### Calculated distance to the site's neighbours and change in volume per atom of point defects in crystals that contain hafnium

For 13 point defects in crystals that contain hafnium, the distance to the site's neighbours and change in volume per atom were obtained from PET-MAD-S 1.6 calculations in UPET and are collected in the following table.

| crystal | crystal structure | defect | mean distance to neighbours (Å) | change in volume (%) |
|---|---|---|---|---|
| ZrHfSeC | R3m | 25% P, −2.4% biaxial strain in the (0001) plane | 2.72 | −1.384 |
| HfNbN2 | P-6m2 | 11.1% Ta | 2.20 | −0.076 |
| Hf3TiC4 | Pmmm | W-doped, cell of 32 atoms | 2.23 | −0.397 |
| ZrHf2C3 | P-3m1 | Cl-doped, cell of 24 atoms | 2.52 | 2.705 |
| BaHfCCl | R3m | 14.3% Sr | 2.81 | −0.623 |
| HfSiO4 | I4_1/amd | Zr-doped, cell of 36 atoms | 2.20 | 0.259 |
| ZrHfTi2W8 | P3m1 | 25% Nb | 3.14 | 0.171 |
| HfN | rock salt | S-doped, cell of 32 atoms | 2.45 | 3.068 |
| ZrHfTiN3 | P3m1 | Bi-doped, cell of 24 atoms | 2.38 | 3.477 |
| HfTaC2 | P4/mmm | 6.25% N | 2.32 | −0.091 |
| HfMoSi | Pnma | 25% Al | 2.74 | 1.878 |
| Hf5Al2C3 | R-3m | 6.67% Nb | 2.23 | −0.641 |
| Hf2GaSb3 | P-4m2 | Zn-doped, cell of 24 atoms | 2.89 | −0.025 |

The change in volume per atom ranges from −1.384 % for ZrHfSeC with 25% P to 3.477 % for Bi-doped ZrHfTiN3. The distance to the site's neighbours does not vary in any systematic way with the change in volume per atom for these crystals. A mean change in volume per atom of 2.156 % is obtained for the 3 crystals that contain nitrogen, and one of 0.185 % for the remaining crystals.